## Crystals with the half-Heusler structure: volume per atom, Fermi velocity and band gap

We calculated the volume per atom, Fermi velocity and band gap of 18 crystals with the half-Heusler structure with LDA, using SIESTA 5.4.2. The results are summarized in the table. The mean atomic mass in the table follows from the chemical formula alone.

| crystal | volume per atom (Å³) | mean Fermi velocity (×10⁵ m/s) | band gap (eV) | mean atomic mass (u) |
|---|---|---|---|---|
| InIrBi | 22.6 | 7.0 | 0.0 | 172.0 |
| CdAuSb | 22.7 | 9.5 | 0.0 | 143.7 |
| InIrAs | 19.4 | 6.2 | 0.0 | 127.3 |
| GaInPt | 19.2 | 10.8 | 0.0 | 126.5 |
| CdAgSb | 22.6 | 9.5 | 0.0 | 114.0 |
| MgPtSb | 20.5 | 8.1 | 0.0 | 113.7 |
| AlInPt | 19.2 | 11.0 | 0.0 | 112.3 |
| CdCuSb | 19.8 | 9.0 | 0.0 | 99.2 |
| AlGaAu | 18.0 | 11.8 | 0.0 | 97.9 |
| AlCuPt | 15.0 | 9.3 | 0.0 | 95.2 |
| AlCuIr | 14.6 | 5.1 | 0.0 | 94.2 |
| VPtSi | 15.7 | 1.7 | 0.0 | 91.4 |
| LiGaAu | 17.6 | 9.0 | 0.0 | 91.2 |
| NbCoSb | 17.0 | 2.2 | 0.0 | 91.2 |
| AlAgGe | 18.7 | 8.5 | 0.0 | 69.2 |
| VRuSi | 14.9 | 2.3 | 0.0 | 60.0 |
| LiMgSn | 21.0 | 8.5 | 0.0 | 50.0 |
| AlNiCu | 13.4 | 7.3 | 0.0 | 49.7 |

At 22.7 Å³, the volume per atom of CdAuSb is the largest in the set. At the other end is AlNiCu, with 13.4 Å³. In most cases, a crystal whose mean atomic mass is higher also has a larger volume per atom. Compare AlGaAu with LiMgSn: the mean atomic mass is 97.9 u for AlGaAu and 50.0 u for LiMgSn, so AlGaAu has the higher mean atomic mass. Its volume per atom, however, is smaller, 18.0 Å³ against 21.0 Å³. The same kind of exception appears for AlCuPt and AlAgGe. Of the two, AlCuPt has the higher mean atomic mass, 95.2 u against 69.2 u, but its volume per atom is smaller: 15.0 Å³ against 18.7 Å³ for AlAgGe. In the series CdCuSb 19.8 Å³, CdAgSb 22.6 Å³, CdAuSb 22.7 Å³, only one element changes, moving down its group, and the volume per atom rises at each step. The 3 crystals that contain cadmium have a mean volume per atom of 21.7 Å³, while the others have a mean of 17.8 Å³.